Below are band gaps for 7 crystals of space group P6_222, as obtained from calculations with PBEsol in GPAW. The crystal structures were relaxed with r2SCAN beforehand. The mean atomic mass is not a calculated result. It follows from the chemical formula.

| crystal | mean atomic mass (u) | band gap (eV) |
|---|---|---|
| CO2 | 15 | 6.285 |
| SiO2 | 20 | 5.901 |
| TiO2 | 27 | 3.250 |
| GeO2 | 35 | 3.217 |
| SnO2 | 50 | 2.001 |
| TaGe2 | 109 | 0.000 |
| VSi2 | 36 | 0.000 |

Crystals with a higher mean atomic mass tend to have a smaller band gap. The tendency does not hold for SnO2 compared with VSi2. With mean atomic mass values of 50 u and 36 u, their band gaps are 2.001 eV and 0.000 eV, so the band gap of SnO2 is larger.